### Calculated density, volume per atom and density of states near the Fermi level of crystals of three elements

The table below collects the calculated density, volume per atom and density of states near the Fermi level of 10 crystals of three elements, obtained with PBEsol in SIESTA 5.4.2.

\begin{tabular}{lrrrr}
\hline
crystal & structure & density (g/cm³) & volume per atom (Å³) & DOS within 0.2 eV of the Fermi level (states/eV per atom) \\
\hline
Fe2Co3Pd3 & P4mm & 10.2 & 12.3 & 0.76 \\
CrAg2O2 & P-3m1 & 7.8 & 12.8 & 0.48 \\
Al3AsN2 & P3m1 & 3.7 & 13.7 & 0.19 \\
CdGeN2 & R3m & 6.4 & 13.8 & 0.15 \\
In2Cu3Ag3 & Pm & 9.7 & 15.9 & 0.30 \\
Ti2TaAl6 & C222 & 4.9 & 16.5 & 1.11 \\
TaNbS8 & P422 & 4.8 & 18.3 & 0.25 \\
In2Cu2Bi & P3m1 & 9.0 & 21.0 & 0.36 \\
HgCdSe2 & P4/mmm & 8.8 & 22.2 & 0.31 \\
K2HgAs & P6\_3/mmc & 4.9 & 30.0 & 0.50 \\
\hline
\end{tabular}

Across these crystals, the volume per atom does not follow the density in any evident way. Density equals the mean atomic mass divided by the volume per atom. With mass in u and volume in Å³, multiplying by 1.6605 gives the density in g/cm³. At the top of the range in volume per atom stands K2HgAs with 30.0 Å³, while Fe2Co3Pd3, with 12.3 Å³, sits at the bottom.